In this example we computed the maximum gap near the Fermi level and maximum atomic spin moment of 9 point defects in crystals that contain oxygen. Every calculation used PBEsol0 and was run in VASP. All structures had been relaxed with PBEsol before we ran the calculations described here.

| crystal | crystal structure | defect | max. gap near the Fermi level (eV) | max. spin moment of an atom (μB) |
|---|---|---|---|---|
| ZrHfO4 | Pc | Cu-doped, cell of 24 atoms | 3.8 | 0.444 |
| Zr3HfO8 | I-42m | Nb-doped, cell of 24 atoms | 3.3 | 0.843 |
| Na3ClO | Pm-3m | 25% P | 1.7 | 0.390 |
| HfO2 | P2_1/c | 25% Cu | 3.9 | 0.371 |
| ZrGeO4 | I4_1/a | Ga-doped, cell of 24 atoms | 5.3 | 0.125 |
| Mg7ZnO8 | P2/m | 14.3% Li | 5.0 | 0.207 |
| CdO | wurtzite | Cd vacancy, −1% biaxial strain in the (0001) plane, cell of 35 atoms | 1.4 | 0.391 |
| Si2GeO6 | C2 | In-doped, cell of 36 atoms | 5.6 | 0.175 |
| TiO2 | P2_1/c | Ti vacancy, cell of 23 atoms | 1.6 | 0.799 |

When we sorted the crystals by maximum gap near the Fermi level, the maximum atomic spin moment mostly went the other way: where the maximum gap near the Fermi level was larger, the maximum atomic spin moment was usually smaller. The trend did not hold for every pair. Nb-doped Zr3HfO8 had the larger maximum gap near the Fermi level (3.3 eV against 1.4 eV), yet its maximum atomic spin moment (0.843 μB) was larger than that of the Cd vacancy in CdO (0.391 μB).